# Calculated isotopically pure lattice thermal conductivity at 300 K and effective electron mass of crystals of space group P4/nmm

The isotopically pure lattice thermal conductivity at 300 K and effective electron mass of 7 crystals of space group P4/nmm are shown below. They were computed with VASP 6.6.1 at the r2SCAN level.

```
crystal,"lattice thermal conductivity at 300 K, single isotopes (W/(m K))",electron mass (mₑ)
CsCdP,2.16,0.268
CaHgF4,2.77,0.573
KCdP,2.78,0.150
RbMgSb,3.18,0.291
KMgSb,3.85,0.293
CsMgSb,2.23,0.307
RbCdP,2.68,0.187
```

In this table, the effective electron mass and the isotopically pure lattice thermal conductivity at 300 K show no clear relation. The smallest effective electron mass is found for KCdP, with 0.150 mₑ. The largest is found for CaHgF4, with 0.573 mₑ. The table holds 3 crystals that contain cadmium. The mean effective electron mass is 0.202 mₑ for these and 0.366 mₑ for the rest.